Tabulated change in volume per atom and distance to the site's neighbours for tin-doped crystals

Collected below are the change in volume per atom and distance to the site's neighbours of 16 tin-doped crystals, obtained from PBEsol calculations carried out with Quantum ESPRESSO 7.5.

```json
[
  {"crystal": "NaBi2", "crystal structure": "cubic Laves", "defect": "Sn-doped, cell of 24 atoms", "change in volume (%)": -0.39, "mean distance to neighbours (Å)": 3.21},
  {"crystal": "Sc4InN5", "crystal structure": "I4/m", "defect": "Sn-doped, cell of 40 atoms", "change in volume (%)": -0.32, "mean distance to neighbours (Å)": 2.24},
  {"crystal": "ZnCdO2", "crystal structure": "P3m1", "defect": "Sn-doped, cell of 32 atoms", "change in volume (%)": -0.23, "mean distance to neighbours (Å)": 2.02},
  {"crystal": "Ti3Sb", "crystal structure": "Pm-3n", "defect": "Sn-doped, cell of 32 atoms", "change in volume (%)": 0.17, "mean distance to neighbours (Å)": 2.90},
  {"crystal": "In6As5N", "crystal structure": "P31m", "defect": "Sn-doped, cell of 36 atoms", "change in volume (%)": 0.48, "mean distance to neighbours (Å)": 2.16},
  {"crystal": "InAlN2", "crystal structure": "P3m1", "defect": "Sn-doped, cell of 36 atoms", "change in volume (%)": 0.51, "mean distance to neighbours (Å)": 2.08},
  {"crystal": "AlInO3", "crystal structure": "R3c", "defect": "Sn-doped, cell of 40 atoms", "change in volume (%)": 0.67, "mean distance to neighbours (Å)": 2.19},
  {"crystal": "ScInO3", "crystal structure": "P6_3/mmc", "defect": "Sn-doped, cell of 30 atoms", "change in volume (%)": 0.97, "mean distance to neighbours (Å)": 2.18},
  {"crystal": "ScGa2InO6", "crystal structure": "R3", "defect": "Sn-doped, cell of 40 atoms", "change in volume (%)": 1.00, "mean distance to neighbours (Å)": 2.14},
  {"crystal": "Al2InAs3", "crystal structure": "P3m1", "defect": "Sn-doped, −1% biaxial strain in the (0001) plane, cell of 24 atoms", "change in volume (%)": 1.33, "mean distance to neighbours (Å)": 2.64},
  {"crystal": "NbInO4", "crystal structure": "P2/c", "defect": "Sn-doped, cell of 24 atoms", "change in volume (%)": 1.36, "mean distance to neighbours (Å)": 2.07},
  {"crystal": "Hf2TaNbN4", "crystal structure": "P-6m2", "defect": "Sn-doped, cell of 32 atoms", "change in volume (%)": 1.52, "mean distance to neighbours (Å)": 2.39},
  {"crystal": "Na2CdPb", "crystal structure": "F-43m", "defect": "Sn-doped, cell of 32 atoms", "change in volume (%)": 1.72, "mean distance to neighbours (Å)": 3.27},
  {"crystal": "Al4CuPt", "crystal structure": "R-3m", "defect": "Sn-doped, cell of 24 atoms", "change in volume (%)": 1.87, "mean distance to neighbours (Å)": 2.81},
  {"crystal": "AlGa2SbP2", "crystal structure": "P3m1", "defect": "Sn-doped, cell of 24 atoms", "change in volume (%)": 2.45, "mean distance to neighbours (Å)": 2.55},
  {"crystal": "CuCrO2", "crystal structure": "C2/m", "defect": "Sn-doped, cell of 32 atoms", "change in volume (%)": 4.06, "mean distance to neighbours (Å)": 2.09}
]
```

The largest distance to the site's neighbours in the table, 3.27 Å, belongs to Sn-doped Na2CdPb, whereas Sn-doped ZnCdO2 has the smallest, 2.02 Å. In this set, knowing the distance to the site's neighbours of a crystal says little about its change in volume per atom. The 6 crystals that contain oxygen have a mean distance to the site's neighbours of 2.12 Å, compared with 2.62 Å for the rest. Despite an almost equal distance to the site's neighbours, 2.07 Å for Sn-doped NbInO4 and 2.09 Å for Sn-doped CuCrO2, the two crystals show a distinctly different change in volume per atom: 1.36 % and 4.06 %, respectively.